Using PBE in SIESTA 5.4.2, we calculated the maximum atomic spin moment, degree of spin polarisation near the Fermi level and density of states near the Fermi level of 9 crystals of four elements, and the results are listed below. The structures used here had been relaxed beforehand with a different method, PBEsol. The column for mean atomic mass is taken from the formula of each crystal, not from the calculations.

| crystal | structure | mean atomic mass (u) | max. spin moment of an atom (μB) | degree of spin polarisation (%) | DOS within 0.2 eV of the Fermi level (states/eV per atom) |
|---|---|---|---|---|---|
| NbMnSi2Pb2 | C2/m | 103 | 3.619 | 24.79 | 0.590 |
| CdCoPb2O4 | P4/mmm | 81 | 1.756 | 60.35 | 0.577 |
| HfRuPb2O6 | I4/m | 79 | 1.305 | 92.43 | 0.290 |
| Mn2CoPdGe2 | P-6m2 | 70 | 3.123 | 17.86 | 0.734 |
| FeRuBi2O6 | R3 | 67 | 3.756 | 23.90 | 0.578 |
| MnCoNi5Cu | Pmmm | 59 | 2.874 | 25.54 | 1.011 |
| GaCo6PdN2 | P4/mmm | 56 | 1.422 | 58.90 | 1.049 |
| Sr2HfRuO6 | I4/m | 55 | 1.326 | 97.01 | 0.264 |
| La2YTiO6 | P3m1 | 51 | 0.894 | 99.94 | 0.235 |

Crystals with a larger maximum atomic spin moment tend to have a lower degree of spin polarisation near the Fermi level, though there are exceptions. Exceptions exist. Take NbMnSi2Pb2: its maximum atomic spin moment, 3.619 μB, is larger than that of Mn2CoPdGe2, 3.123 μB. Yet its degree of spin polarisation near the Fermi level, 24.79 %, is higher than that of Mn2CoPdGe2, 17.86 %.